Calculated volume per atom, density of states near the Fermi level and lattice parameter c for a set of crystals of the WC type

For 7 crystals of the WC type, the volume per atom, density of states near the Fermi level and lattice parameter c were computed with LDA in VASP. The table shows them.

| crystal | volume per atom (Å³) | DOS within 0.2 eV of the Fermi level (states/eV per atom) | c (Å) |
|---|---|---|---|
| YSc | 26.120 | 1.903 | 5.22 |
| LuY | 28.191 | 1.740 | 5.37 |
| CoP | 11.406 | 0.707 | 2.45 |
| NbCu | 14.446 | 0.775 | 4.57 |
| RhW | 14.265 | 0.816 | 4.38 |
| TaCu | 14.627 | 0.623 | 4.51 |
| CoCu | 10.462 | 1.183 | 4.11 |

- LuY has the largest volume per atom in the table (28.191 Å³). The smallest volume per atom belongs to CoCu (10.462 Å³).
- There is a tendency for the lattice parameter c to be larger in crystals whose volume per atom is larger.
- CoP and CoCu go against this. The volume per atom of CoP is larger (11.406 Å³ against 10.462 Å³), but its lattice parameter c is smaller (2.45 Å against 4.11 Å).